# Crystals of space group Pmna that contain oxygen: formation energy, density and volume per atom

Here you find calculated formation energy, density and volume per atom for 7 crystals of space group Pmna that contain oxygen. The method is MACE-MPA-0, and the program is MACE 0.3.16. The mean atomic mass does not come from the calculations. You can get it from the formula alone.

\begin{tabular}{lrrrr}
\hline
crystal & mean atomic mass (u) & formation energy (eV/atom) & density (g/cm³) & volume per atom (Å³) \\
\hline
LiAl5O8 & 19.3 & -3.0905 & 3.506 & 9.13 \\
Al5CuO8 & 23.3 & -2.7435 & 4.059 & 9.54 \\
Sr2ZrHfO6 & 54.1 & -3.4765 & 6.335 & 14.18 \\
Sr2HfSnO6 & 56.8 & -2.9686 & 6.840 & 13.80 \\
CdPdO2 & 62.7 & -0.8492 & 7.161 & 14.54 \\
CuPtO2 & 72.7 & -0.6206 & 10.039 & 12.02 \\
TaPb2BiO6 & 90.0 & -1.8152 & 9.498 & 15.74 \\
\hline
\end{tabular}

As a rule, a higher mean atomic mass comes with a larger volume per atom. There may be exceptions. Compare CuPtO2 (mean atomic mass 72.7 u, volume per atom 12.02 Å³) with Sr2ZrHfO6 (mean atomic mass 54.1 u, volume per atom 14.18 Å³). CuPtO2 has the higher mean atomic mass, yet the smaller volume per atom. The volume per atom is largest for TaPb2BiO6 (15.74 Å³) and smallest for LiAl5O8 (9.13 Å³).